### Point defects in crystals that contain aluminium: gap between filled and empty levels and maximum atomic spin moment

The table lists the gap between filled and empty levels and maximum atomic spin moment of 12 point defects in crystals that contain aluminium, calculated with SCAN in VASP. A relaxation with r2SCAN provides the crystal structures used here.

| crystal | crystal structure | defect | gap between filled and empty levels (eV) | max. spin moment of an atom (μB) |
|---|---|---|---|---|
| MnAl2O4 | spinel | Mn vacancy, cell of 27 atoms | 0.00 | 4.16 |
| MgAl2O4 | Cmcm | Fe-doped, cell of 42 atoms | 1.14 | 3.63 |
| LuAl2GaO6 | R3 | Al vacancy (site 2 of 2), cell of 39 atoms | 0.77 | 0.41 |
| Al2InN3 | P3m1 | 25% Pb | 0.00 | 0.41 |
| Al2SiO5 | P-1 | Cd-doped, cell of 32 atoms | 0.24 | 0.40 |
| MgAl2H8 | – | Al vacancy, sheet, cell of 43 atoms | 2.45 | 0.37 |
| Al2O3 | R-3 | Al vacancy (site 1 of 3), cell of 39 atoms | 0.00 | 0.32 |
| AlN | wurtzite | Mg-doped, cell of 36 atoms | 0.00 | 0.22 |
| ScAlN2 | R3m | Al interstitial, cell of 29 atoms | 0.02 | 0.20 |
| Al2CdS4 | I-4 | Ge-doped, cell of 35 atoms | 0.40 | 0.20 |
| Al7Sb2As2P3 | R3m | Sb vacancy (site 1 of 2), cell of 55 atoms | 0.00 | 0.07 |
| Al5AsP4 | Imm2 | P vacancy (site 1 of 2), cell of 29 atoms | 0.30 | 0.06 |

Sorting by the maximum atomic spin moment leaves the gap between filled and empty levels without any clear pattern.